# Table of density, formation energy and volume per atom for crystals of space group P3m1

The 11 crystals of space group P3m1 in the table come with their density, formation energy and volume per atom. These are PBEsol results from Quantum ESPRESSO 7.5.

```
crystal,density (g/cm³),formation energy (eV/atom),volume per atom (Å³)
CuSbTe2,6.0,0.15,30.66
In5Ag9,9.3,0.07,19.61
AlIn4BAs6,5.3,-0.01,24.87
GaIn2Sb2As,5.6,-0.08,30.50
AlCoRh,8.3,-0.24,12.55
MgCd7Se8,5.3,-0.64,28.00
MgPbSe2,5.1,-0.71,31.54
Al3CoNiRh,6.9,-0.73,12.14
ScGaAsN,4.7,-0.90,17.83
Al2BN3,3.3,-1.15,8.99
Hf2SiGeO8,3.5,-2.65,23.43
```

Where the density is higher, the formation energy is usually higher too. The tendency does not hold for Al3CoNiRh compared with AlIn4BAs6. Al3CoNiRh has the higher density, 6.9 g/cm³ against 5.3 g/cm³. Its formation energy of -0.73 eV/atom is still lower than the -0.01 eV/atom of AlIn4BAs6. Likewise, AlCoRh and CuSbTe2 do not follow the tendency. The density is higher for AlCoRh (8.3 g/cm³) than for CuSbTe2 (6.0 g/cm³). The formation energy of AlCoRh is nonetheless lower (-0.24 eV/atom vs. 0.15 eV/atom). Of all entries, CuSbTe2 has the highest formation energy, 0.15 eV/atom. Hf2SiGeO8 has the lowest one, -2.65 eV/atom. Among the entries, 3 contain indium. Their formation energy averages -0.01 eV/atom, while the other crystals average -0.86 eV/atom.